Calculated minimum direct gap and effective electron mass of crystals of space group Cm

Below are calculated values of the minimum direct gap and effective electron mass for 12 crystals of space group Cm. The method is mBJ, and the program is VASP 6.6.1. Before these calculations, the structures were relaxed with r2SCAN. The mean atomic mass depends only on the formula, not on the calculations.

```
crystal     mean atomic mass (u)  minimum direct gap (eV)  electron mass (mₑ)
In4Te5O                   111.33                     1.43               0.231
Ga2Cd3SnO8                 51.67                     1.74               0.307
Al3GaSe6                   62.45                     1.75               0.187
AlGaIn2S5O                 50.26                     1.80               0.247
ZrSnPb2S6                  81.67                     2.07               1.066
MgZn4CdO6                  41.19                     2.39               0.345
Al2Ga3InN6                 38.50                     2.72               0.268
ScIn3O6                    48.54                     3.87               0.365
Mg2TiSiO6                  22.06                     4.60               2.030
In2SiGeO7                  40.21                     4.71               0.403
ZrHf2GeO8                  54.07                     5.19               1.270
KPH2SeO3                   24.88                     5.98               0.867
```

Crystals with a larger minimum direct gap mostly have a larger effective electron mass as well. There are exceptions. ScIn3O6 and ZrSnPb2S6 go against this tendency. The minimum direct gap of ScIn3O6 is larger, 3.87 eV against 2.07 eV. Yet its effective electron mass is smaller, 0.365 mₑ against 1.066 mₑ.